Calculations with PBEsol in CP2K supplied the minimum direct gap and effective hole mass shown here for 9 crystals that contain sulfur. Before the calculations, each structure was relaxed with PBE. Only the formula is needed for the mean atomic mass, so it is not a result of the calculations.

```
crystal      structure  mean atomic mass (u)  minimum direct gap (eV)  hole mass (mₑ)
Zn8Te3Se3S2         Pm                  75.4                     0.30           0.199
Zn4CdS5          I-4m2                  53.4                     1.48           0.326
Zn4PbS5          I-4m2                  62.9                     1.52           0.356
MgZn4S5          I-4m2                  44.6                     1.97           0.401
Ag3SbS3            R3c                  77.4                     1.41           0.529
HfSnS4              Pc                  70.9                     0.66           0.550
Y2SO2            P-3m1                  48.4                     3.21           0.979
RbAgAu6S4           Cm                 125.3                     0.94           1.761
InAuS3            C2/c                  81.6                     0.60           1.944
```

As a rule, though not always, the entries with a higher mean atomic mass show a smaller minimum direct gap. For RbAgAu6S4 (mean atomic mass 125.3 u, minimum direct gap 0.94 eV) and Zn8Te3Se3S2 (mean atomic mass 75.4 u, minimum direct gap 0.30 eV), the tendency fails: the higher mean atomic mass belongs to RbAgAu6S4, yet its minimum direct gap is larger.